**Data on density of states near the Fermi level and work function for films with (10-10) faces**

Listed below are 8 films with (10-10) faces with their density of states near the Fermi level and work function, all calculated with RPBE in VASP 6.6.1. Geometries come from an earlier relaxation with PBEsol.

```
crystal	crystal structure	film	DOS within 0.2 eV of the Fermi level (states/eV per atom)	work function (eV)
TaCu2Sn(10-10)	–	7 Å, Ta at the surface	1.107	4.494
ZnAu(10-10)	NiAs type	13.6 Å	0.287	3.787
Zr3CN2(10-10)	P-3m1	11.3 Å	0.317	3.384
NiCu(10-10)	R-3m	5.7 Å	1.036	4.542
Pd(10-10)	P6_3/mmc	7.1 Å	2.338	5.034
CuSn(10-10)	–	7 Å, Sn at the surface	0.521	4.054
Nb2C(10-10)	–	8 Å, Nb at the surface	0.858	3.119
Ta2Nb4C3(10-10)	–	8 Å, Ta at the surface	0.928	3.543
```

Among all entries, Pd(10-10) shows the highest density of states near the Fermi level (2.338 states/eV per atom) and ZnAu(10-10) the lowest (0.287 states/eV per atom). In general, a higher density of states near the Fermi level goes with a larger work function in this table. Nb2C(10-10) and ZnAu(10-10) run against this tendency: Nb2C(10-10) has the higher density of states near the Fermi level of the two (0.858 states/eV per atom against 0.287 states/eV per atom), yet its work function is smaller (3.119 eV against 3.787 eV). Also against the trend: Ta2Nb4C3(10-10) has a higher density of states near the Fermi level than CuSn(10-10) (0.928 states/eV per atom vs. 0.521 states/eV per atom) but a smaller work function (3.543 eV vs. 4.054 eV).